The table below lists the outward shift of the neighbours and maximum shift of a host atom of 10 point defects in crystals that contain ruthenium, all calculated with PET-OMAD-S in UPET.

| crystal | crystal structure | defect | mean outward shift of neighbours (Å) | max. shift of a host atom (Å) |
|---|---|---|---|---|
| Ru3Mo | P6_3/mmc | Mo vacancy, cell of 23 atoms | −0.031 | 0.061 |
| PtRu3 | Cu3Au type | Ru-on-Pt antisite, cell of 32 atoms | −0.019 | 0.019 |
| Ru | hcp | Ru vacancy, cell of 35 atoms | −0.010 | 0.034 |
| Al2CuRu | Amm2 | Cu-on-Al antisite (next to 6 Cu and 2 Ru), cell of 24 atoms | −0.008 | 0.088 |
| LaRu2P2 | I4/mmm | Ru-on-La antisite, cell of 25 atoms | 0.005 | 0.152 |
| TaRu3 | Cu3Au type | Ta-on-Ru antisite, cell of 32 atoms | 0.042 | 0.146 |
| HfTiRuN3 | P3m1 | Ru vacancy, cell of 23 atoms | 0.074 | 0.110 |
| AlRu | CsCl type | Al-on-Ru antisite, cell of 32 atoms | 0.112 | 0.112 |
| TiIr2RuO8 | Cmm2 | Ir vacancy (site 2 of 2), cell of 23 atoms | 0.151 | 0.289 |
| Na4PtRuSb4 | C2/m | Sb vacancy, cell of 29 atoms | 0.152 | 0.525 |

- Of all the crystals in the table, the Sb vacancy in Na4PtRuSb4 has the largest maximum shift of a host atom, 0.525 Å, and the Ru-on-Pt antisite in PtRu3 the smallest, 0.019 Å.
- As a rule, though not without exceptions, a larger outward shift of the neighbours goes together with a larger maximum shift of a host atom in this table.
- A case that runs against it is the Ru vacancy in HfTiRuN3, whose outward shift of the neighbours of 0.074 Å exceeds the 0.005 Å of the Ru-on-La antisite in LaRu2P2, while its maximum shift of a host atom of 0.110 Å is smaller than the value for the Ru-on-La antisite in LaRu2P2, 0.152 Å.
- The crystals the Ir vacancy in TiIr2RuO8 and the Sb vacancy in Na4PtRuSb4 have nearly the same outward shift of the neighbours, 0.151 Å and 0.152 Å, yet their maximum shift of a host atom differs clearly: 0.289 Å against 0.525 Å.